Here we compare 11 crystals of two elements. We calculate their product of resistivity and mean free path and longitudinal speed of sound with PBE, using VASP 6.6.1.

```
crystal             resistivity × mean free path (×10⁻¹⁶ Ω m²)  longitudinal speed of sound (km/s)
AlNi3 (Cu3Au type)                                         9.9                               6.295
TaN (P-62m)                                               35.0                               6.263
NiPd (P-3m1)                                               6.1                               4.847
ZnPd (P4/mmm)                                             11.4                               4.594
LiHg (CsCl type)                                           9.3                               2.460
YAu (CsCl type)                                           12.4                               3.565
LuHg (CsCl type)                                          12.1                               2.923
TaMo2 (Fmmm)                                               7.6                               5.452
ScPt (CsCl type)                                           7.5                               4.202
HfN (rock salt)                                            6.6                               5.915
NiRh3 (Cu3Au type)                                         4.7                               5.940
```

In this table, the longitudinal speed of sound and the product of resistivity and mean free path show no clear relation.